**Crystals of four elements: calculated formation energy and volume per atom**

Calculations with PBE+D3(BJ) in VASP 6.6.1 supplied the formation energy and volume per atom shown here for 9 crystals of four elements.

| crystal | formation energy (eV/atom) | volume per atom (Å³) |
|---|---|---|
| Al6Te2Se3S (Cm) | -0.551 | 26.3 |
| Cd4Hg2Se5S (P3m1) | -0.424 | 28.4 |
| Sn4TeSe2S5 (Pm) | -0.412 | 24.5 |
| TiSn2Se5S (Cm) | -0.587 | 23.5 |
| Al8Te3Se3S2 (Pm) | -0.548 | 26.0 |
| LuCuH2F2 (R3m) | -1.435 | 13.0 |
| InSb3Te5Se (Cm) | -0.123 | 30.1 |
| LiTlSO (P4/nmm) | -0.684 | 15.8 |
| TaWTeSe3 (Imm2) | -0.553 | 21.7 |

- Crystals with a larger volume per atom mostly have a higher formation energy as well, though not without exceptions.
- For Al6Te2Se3S (volume per atom 26.3 Å³, formation energy -0.551 eV/atom) and Sn4TeSe2S5 (volume per atom 24.5 Å³, formation energy -0.412 eV/atom), the tendency fails: the larger volume per atom belongs to Al6Te2Se3S, yet its formation energy is lower.
- The 5 crystals that contain tellurium have a mean volume per atom of 25.7 Å³, the others one of 20.2 Å³.
- InSb3Te5Se has the largest volume per atom in the table, at 30.1 Å³, and LuCuH2F2 the smallest, at 13.0 Å³.